This brief covers 11 crystals of three elements. Their maximum atomic spin moments, as listed in the table, were calculated with r2SCAN in VASP 6.6.1. The mean atomic mass is not a calculated result but follows directly from the chemical formula.

| crystal | structure | max. spin moment of an atom (μB) | mean atomic mass (u) |
|---|---|---|---|
| Co3PtRh2 | Cm | 2.13 | 96.3 |
| FeNi2Pt | P-3m1 | 3.04 | 92.1 |
| La2MoO2 | I4/mmm | 3.47 | 81.2 |
| BaCo2As2 | I4/mmm | 0.65 | 81.0 |
| TaCrN2 | P-3m1 | 2.79 | 65.2 |
| Cs3CuF5 | P4/mbm | 0.71 | 61.9 |
| Fe4Co3Ni | Cmmm | 3.05 | 57.4 |
| MnBeSe2 | P-4m2 | 4.41 | 55.5 |
| In2CoF4 | I4/mmm | 2.74 | 52.1 |
| Mn2FeSi | Heusler | 3.04 | 48.5 |
| TiNbO4 | Pca2_1 | 0.50 | 34.1 |

The maximum atomic spin moment and the mean atomic mass of these crystals do not appear to be related in any systematic way. The largest maximum atomic spin moment in the table belongs to MnBeSe2 (4.41 μB). The smallest belongs to TiNbO4 (0.50 μB). FeNi2Pt (maximum atomic spin moment 3.04 μB, mean atomic mass 92.1 u) and Fe4Co3Ni (maximum atomic spin moment 3.05 μB, mean atomic mass 57.4 u) are nearly matched in the first property and distinct in the second.